# Survey of crystals that contain nitrogen: elastic constant C33, elastic constant C11 and elastic constant C12

For 13 crystals that contain nitrogen, the elastic constant C33, elastic constant C11 and elastic constant C12 were calculated with PBEsol, using the unnamed code. The table collects the results.

| crystal | structure | C33 (GPa) | C11 (GPa) | C12 (GPa) |
|---|---|---|---|---|
| MgSc2N | P6_3/mmc | 150.7 | 166.93 | 65 |
| TiAlN | I-4m2 | 248.0 | 192.04 | 192 |
| In5BN6 | P31m | 280.5 | 250.47 | 116 |
| YIn4N5 | I4/mmm | 295.8 | 309.99 | 76 |
| Ti2N | rutile | 459.5 | 323.13 | 207 |
| HfCdN2 | P3m1 | 343.5 | 323.69 | 113 |
| Sc2AlN3 | P4/mmm | 414.0 | 455.65 | 74 |
| ZrHfN2 | P4/nmm | 606.8 | 485.81 | 223 |
| ScAlN2 | P4/mmm | 404.6 | 487.61 | 64 |
| TaMoCN | R3m | 404.2 | 522.15 | 258 |
| Ti2MoCN2 | P3m1 | 500.2 | 551.54 | 158 |
| TaVCN | P3m1 | 833.9 | 572.54 | 206 |
| TaMoN2 | P6_3/mmc | 832.2 | 656.06 | 189 |

As a rule, though not without exceptions, a higher elastic constant C11 goes with a higher elastic constant C33 in this table. Compare TaMoCN with Ti2N: a higher elastic constant C11 for TaMoCN (522.15 GPa against 323.13 GPa) comes with a lower elastic constant C33 (404.2 GPa against 459.5 GPa). Averaged over the 3 crystals that contain tantalum, the elastic constant C11 is 583.58 GPa. For the remaining crystals it is 354.69 GPa.